### Results for crystals of three elements, density, volume per atom and maximum atomic spin moment

For 6 crystals of three elements I computed the density, volume per atom and maximum atomic spin moment with r2SCAN+rVV10 in VASP 6.6.1, and the results are collected in the table below. The mean atomic mass does not depend on the calculations at all, as it is fixed by the formula.

| crystal | structure | mean atomic mass (u) | density (g/cm³) | volume per atom (Å³) | max. spin moment of an atom (μB) |
|---|---|---|---|---|---|
| Ga2Fe2O5 | P-3m1 | 37 | 5.625 | 10.86 | 3.74 |
| MnPS4 | C2/m | 36 | 2.879 | 20.59 | 3.85 |
| KMnSb | P4/nmm | 72 | 4.113 | 29.04 | 4.20 |
| FeCo2Ni | C2/m | 58 | 8.864 | 10.88 | 2.88 |
| TaVO4 | R-3m | 49 | 8.399 | 9.75 | 1.91 |
| MnFePd2 | I-4m2 | 81 | 9.515 | 14.12 | 4.01 |

Looking at the density, the extremes are MnFePd2 at 9.515 g/cm³ and MnPS4 at 2.879 g/cm³. There is a general tendency for the mean atomic mass to be higher where the density is higher, with some exceptions. This does not hold for TaVO4 and KMnSb: the density of TaVO4 is higher (8.399 g/cm³ compared with 4.113 g/cm³), but its mean atomic mass is lower, 49 u against 72 u. Compared with TaVO4, the crystal KMnSb has heavier atoms, yet it is less dense. This comes down to volume: KMnSb has 29.04 Å³ per atom and TaVO4 has 9.75 Å³, and because density is mean atomic mass divided by volume per atom, the larger volume more than makes up for the heavier atoms. Splitting the table, the 3 crystals that contain iron come to a mean density of 8.001 g/cm³, and the others to 5.130 g/cm³.